Computed maximum atomic spin moment and maximum gap near the Fermi level for selected point defects in crystals that contain lithium

Using SIESTA with PBE, the maximum atomic spin moment and maximum gap near the Fermi level were calculated for each of 15 point defects in crystals that contain lithium, and the table records the results. The structures used here had first been relaxed with a different method, PBEsol.

```
crystal    crystal structure                                                                    defect  max. spin moment of an atom (μB)  max. gap near the Fermi level (eV)
CaLiSb                P4/nmm  Ca interstitial, +1% biaxial strain in the (001) plane, cell of 25 atoms                             0.000                                 0.8
NaLiTa2O6                 R3                                Ta vacancy (site 1 of 2), cell of 39 atoms                             0.315                                 1.0
LiAgCl2                 R-3m                                                Co-doped, cell of 28 atoms                             1.937                                 1.0
LiInO2                  R-3m                                                 N-doped, cell of 28 atoms                             0.620                                 1.3
SrLiTiH6               F-43m                                              Li vacancy, cell of 35 atoms                             0.640                                 1.3
LiTaO3                   R3c                                                                   16.7% N                             0.757                                 1.8
Li2ZnGeO4                 Pc                                                                   12.5% N                             0.716                                 1.9
Li7BiO6                   R3                                                 F-doped, cell of 28 atoms                             0.177                                 2.1
LiHS                    Ama2                                              Li vacancy, cell of 47 atoms                             0.411                                 2.6
Li7TaO6                   R3                                                                   16.7% N                             0.668                                 2.8
Li2ZrWO6                  R3                                Li vacancy (6-fold site), cell of 39 atoms                             0.111                                 3.0
Li5TaO5                 C2/m                                                Hf-doped, cell of 66 atoms                             0.153                                 3.8
LiNbO3                   R-3                                                Zr-doped, cell of 40 atoms                             0.076                                 3.8
LiCl               rock salt                                                Pb-doped, cell of 32 atoms                             0.508                                 4.3
LiF                rock salt                                                Se-doped, cell of 32 atoms                             0.669                                 5.0
```

In this set, the maximum atomic spin moment ranged from 0.000 μB for the Ca interstitial in CaLiSb to 1.937 μB for Co-doped LiAgCl2. Sorting the crystals by maximum gap near the Fermi level left their maximum atomic spin moment values in no recognisable order.